Summary of lattice parameter a and density of states near the Fermi level in crystals of space group Imm2 that contain nitrogen

The table lists lattice parameter a and density of states near the Fermi level for 8 crystals of space group Imm2 that contain nitrogen, calculated with AM05 in SIESTA 5.4.2.

```json
[
  {"crystal": "TiVMoN3", "a (Å)": 2.93, "DOS within 0.2 eV of the Fermi level (states/eV per atom)": 0.62},
  {"crystal": "TiVWN3", "a (Å)": 2.94, "DOS within 0.2 eV of the Fermi level (states/eV per atom)": 0.60},
  {"crystal": "TiTaVN3", "a (Å)": 2.99, "DOS within 0.2 eV of the Fermi level (states/eV per atom)": 0.56},
  {"crystal": "AlIn2SbN2", "a (Å)": 3.36, "DOS within 0.2 eV of the Fermi level (states/eV per atom)": 0.21},
  {"crystal": "TiCr3N2", "a (Å)": 3.91, "DOS within 0.2 eV of the Fermi level (states/eV per atom)": 0.62},
  {"crystal": "TiMo3N2", "a (Å)": 4.21, "DOS within 0.2 eV of the Fermi level (states/eV per atom)": 0.39},
  {"crystal": "TiNb3N2", "a (Å)": 4.23, "DOS within 0.2 eV of the Fermi level (states/eV per atom)": 0.75},
  {"crystal": "TiW3N2", "a (Å)": 4.23, "DOS within 0.2 eV of the Fermi level (states/eV per atom)": 0.36}
]
```

The series TiCr3N2 3.91 Å, TiMo3N2 4.21 Å, TiW3N2 4.23 Å shows a lattice parameter a that rises at every step down the group. In this set, the lattice parameter a does not follow the density of states near the Fermi level in any clear way. Mean lattice parameter a: 2.95 Å for the 3 crystals that contain vanadium, 3.99 Å for the others.